### Crystals that contain indium: elastic constant C11, effective electron mass, elastic constant C12 and elastic constant C13

For 8 crystals that contain indium, the elastic constant C11, effective electron mass, elastic constant C12 and elastic constant C13 were calculated with PBEsol+D3 using SIESTA 5.4.2, and the results are collected in the table below.

\begin{tabular}{lrrrrr}
\hline
crystal & structure & C11 (GPa) & electron mass (mₑ) & C12 (GPa) & C13 (GPa) \\
\hline
AlGaIn2O6 & P-6m2 & 273 & 0.225 & 149.63 & 130.8 \\
ZnIn2SnO6 & R3 & 283 & 0.156 & 148.84 & 104.0 \\
LiInO2 & R-3m & 244 & 0.315 & 85.75 & 44.1 \\
InBiTeSe2 & R3m & 89 & 0.152 & 42.22 & 41.8 \\
LiInS2 & R-3m & 132 & 0.448 & 34.98 & 28.3 \\
In2HgS4 & I-4 & 50 & 0.140 & 32.53 & 33.2 \\
In2SeS & P6\_3mc & 72 & 0.093 & 26.78 & 20.2 \\
InSe & P6\_3/mmc & 66 & 0.059 & 24.40 & 16.4 \\
\hline
\end{tabular}

The effective electron mass ranges from 0.059 mₑ for InSe up to 0.448 mₑ for LiInS2. As a rule, though not without exceptions, the crystals with a higher elastic constant C11 are also those with a larger effective electron mass. ZnIn2SnO6 and LiInS2 illustrate an exception: the elastic constant C11 of ZnIn2SnO6 (283 GPa) is higher than that of LiInS2 (132 GPa), but the effective electron mass of ZnIn2SnO6 (0.156 mₑ) is smaller than that of LiInS2 (0.448 mₑ).